### Elastic constant C11, longitudinal speed of sound and maximum zone-centre phonon frequency without LO shift of crystals that contain aluminium

The table contains 10 crystals that contain aluminium. For each crystal it shows the elastic constant C11, longitudinal speed of sound and maximum zone-centre phonon frequency without LO shift, calculated with PET-OMat-S in UPET.

```
crystal	C11 (GPa)	longitudinal speed of sound (km/s)	max. phonon at Γ, no LO shift (cm⁻¹)
AlCuPt2 (I4/mmm)	267.38	4.5	269.6
TaAlW5Mo (R3m)	385.34	4.8	304.2
Al5NiRu (R3m)	162.32	5.8	358.4
Al2In2AsN5 (R3m)	202.83	6.1	699.4
Ta5AlC6 (P-3m1)	517.73	6.4	699.4
Al3Co (Cu3Au type)	210.22	7.1	398.9
Al10WMo (P312)	258.40	7.5	392.2
Al2S3 (R-3c)	172.61	7.6	392.0
Sc2AlGaN4 (R3m)	404.85	8.7	695.7
YAl4N5 (R-3m)	409.49	9.3	763.9
```

When the crystals are compared by maximum zone-centre phonon frequency without LO shift, those with a higher maximum zone-centre phonon frequency without LO shift mostly also have a higher longitudinal speed of sound. Compare Al2In2AsN5 and Al2S3. Al2In2AsN5 has the higher maximum zone-centre phonon frequency without LO shift, 699.4 cm⁻¹ against 392.0 cm⁻¹. Its longitudinal speed of sound, however, is lower: 6.1 km/s against 7.6 km/s. The tendency also fails for Ta5AlC6 and Al10WMo. Ta5AlC6 has the higher maximum zone-centre phonon frequency without LO shift of the two (699.4 cm⁻¹ and 392.2 cm⁻¹), yet the longitudinal speed of sound of Ta5AlC6, 6.4 km/s, is lower than the 7.5 km/s of Al10WMo.

These calculations say nothing about whether every crystal listed can actually be made. Some are known only from calculations.